### Minimum direct gaps of crystals that contain molybdenum, computed values

For 6 crystals that contain molybdenum, the minimum direct gaps given here were obtained from WC calculations carried out with SIESTA. The geometries were taken from an earlier relaxation with PBE+D3(BJ). The mean atomic mass listed in the table is not a result of the calculations but follows directly from the chemical formula.

| crystal | structure | mean atomic mass (u) | minimum direct gap (eV) |
|---|---|---|---|
| MoS2 | P6_3/mmc | 53.4 | 1.71 |
| W3MoS8 | Imm2 | 75.3 | 1.55 |
| W2MoS6 | Cm | 72.9 | 1.48 |
| W2Mo2SeS7 | Pm | 71.9 | 1.37 |
| WMoSeS3 | P3m1 | 75.8 | 1.23 |
| WMoSe3S | P3m1 | 91.5 | 1.10 |

At one end of the range stands MoS2, whose minimum direct gap of 1.71 eV is the largest in the table, and at the other end WMoSe3S, with 1.10 eV. There is a general tendency for the minimum direct gap to be smaller in crystals whose mean atomic mass is higher. The tendency does not hold for every pair. W3MoS8 has the higher mean atomic mass (75.3 u against 71.9 u for W2Mo2SeS7), yet its minimum direct gap of 1.55 eV is larger than that of W2Mo2SeS7, at 1.37 eV. A mean minimum direct gap of 1.23 eV is found for the 3 crystals that contain selenium, against 1.58 eV for all other entries. W3MoS8 and WMoSeS3 have nearly the same mean atomic mass, 75.3 u and 75.8 u, but clearly different values of the minimum direct gap, 1.55 eV and 1.23 eV. The calculations do not establish that each of these crystals can be made, and some of them have so far existed only on paper.